## Computed density and lattice parameter a for a set of crystals of space group R32

In the table, 10 crystals of space group R32 are listed together with their density and lattice parameter a, obtained from PET-MAD-S 1.6+D3(BJ) calculations performed in UPET. No calculation is involved in the mean atomic mass, which is determined by the formula.

```
crystal,mean atomic mass (u),density (g/cm³),a (Å)
CaHfS3,62.95,4.53,6.6897
GaInS3,56.14,4.69,6.3619
BaZr3O6,50.70,6.19,5.8502
KLiTa2O6,50.39,7.02,5.4829
AlInS3,47.60,4.07,6.3082
GaInO3,46.51,6.98,5.2556
CaZrS3,45.50,3.21,6.7304
AlInO3,37.96,6.03,5.1678
LaYAl2O6,37.78,6.03,5.2951
ScB5N6,15.25,2.62,4.6089
```

The smallest lattice parameter a was calculated for ScB5N6, 4.6089 Å, whereas CaZrS3 reaches the largest lattice parameter a in the set, 6.7304 Å. The mean atomic masses roughly follow the lattice parameters a, with the higher mean atomic masses found mostly among the crystals of larger lattice parameter a. A counterexample is CaZrS3, whose lattice parameter a (6.7304 Å) is larger than that of BaZr3O6 (5.8502 Å) but whose mean atomic mass (45.50 u) is lower than the value for BaZr3O6 (50.70 u). Averaged over the 4 crystals that contain sulfur, the lattice parameter a is 6.5226 Å. For the remaining crystals the mean is 5.2767 Å.